PBEsol calculations in GPAW gave the volume per atom and density listed here for 15 crystals of space group C2/m. The mean atomic mass is not a calculated result but follows from the formula.

```
crystal	mean atomic mass (u)	volume per atom (Å³)	density (g/cm³)
MgZn2O3	33.8	9.600	5.854
Na3InCo2O6	33.1	10.380	5.301
Zr3CN2	52.3	12.057	7.201
Al3Cu3Ru4	67.6	12.878	8.715
ZnSnO3	46.4	13.415	5.745
V2Cd2O7	39.9	13.914	4.760
PtRu	148.1	14.190	17.329
V2CoSe4	68.1	16.088	7.029
TaAsP	95.6	16.739	9.485
Li6ZnGa2	27.4	17.393	2.615
TiSn3Te4S4	86.9	26.634	5.417
K4AgAuP2	65.4	27.186	3.994
AlGaTe3	95.9	28.216	5.644
Bi2Sb2Te3Se3	128.1	29.981	7.096
Cs4NiPdBi4	153.3	38.653	6.584
```

Of all entries, Cs4NiPdBi4 has the largest volume per atom (38.653 Å³) and MgZn2O3 the smallest volume per atom (9.600 Å³). In most cases, a crystal with a higher mean atomic mass also has a larger volume per atom. One exception is Al3Cu3Ru4 compared with Li6ZnGa2: a higher mean atomic mass (67.6 u against 27.4 u), but a smaller volume per atom (12.878 Å³ against 17.393 Å³).

Calculations of this kind do not show whether all of these crystals can be made, and some exist only on paper.